### A survey of films that contain gallium by calculated work function and density of states near the Fermi level

Calculations with HSE06 in the unnamed plane-wave code supply the work function and density of states near the Fermi level of the 11 films that contain gallium gathered in the following table. All structures had first been relaxed with r2SCAN.

```
crystal,crystal structure,film,work function (eV),DOS within 0.2 eV of the Fermi level (states/eV per atom)
HfGaNi(10-10),P-62m,5.9 Å,4.10,0.66
ZnGaCuIr(100),I-4m2,7.6 Å,4.40,0.29
Ti2GaC(11-20),P6_3/mmc,7.6 Å,2.98,0.49
Al4GaCo5(110),P4/mmm,6.0 Å,4.70,0.36
AlGa8Ni6(10-11),R-3,11.1 Å,4.55,0.32
Sc4GaPt3(11-20),R-3m,6.9 Å,3.71,0.44
GaFe3(311),Cu3Au type,6.5 Å,4.23,0.31
YGaPt2(11-20),P6_3/mmc,10.8 Å,3.93,0.38
MgGa3Ni4(10-10),R-3m,3.6 Å,3.83,0.35
La2GaIn(110),P4/mmm,8.0 Å,3.40,0.90
GaNi7P2(100),I4/mmm,5.4 Å,4.62,0.26
```

A larger work function is, for the most part, accompanied by a lower density of states near the Fermi level. One exception is Al4GaCo5(110): its work function is larger than that of ZnGaCuIr(100) (4.70 eV against 4.40 eV), yet its density of states near the Fermi level, 0.36 states/eV per atom, is higher than that of ZnGaCuIr(100), 0.29 states/eV per atom. Across the table, the work function is largest for Al4GaCo5(110) (4.70 eV) and smallest for Ti2GaC(11-20) (2.98 eV).